# Computed volume per atom, density and band gap across crystals of space group I4mm

Table of volume per atom, density and band gap, calculated with PBEsol in the unnamed code, covering 8 crystals of space group I4mm. Unlike the other columns, the mean atomic mass follows from the formula alone.

```
crystal	volume per atom (Å³)	density (g/cm³)	band gap (eV)	mean atomic mass (u)
HCl	20.3	1.49	5.0	18
MgS	17.4	2.69	2.7	28
Al	16.6	2.70	0.0	27
KBr	35.1	2.81	4.3	60
TiAl3	15.6	3.44	0.0	32
CaSe	25.3	3.91	1.9	60
InP	20.3	5.95	0.0	73
Sn3Se	24.5	7.38	0.0	109
```

Most crystals with a larger band gap have a lower density, but the trend is not strict. Compare CaSe with Al: CaSe has the larger band gap (1.9 eV against 0.0 eV) but the higher density (3.91 g/cm³ against 2.70 g/cm³).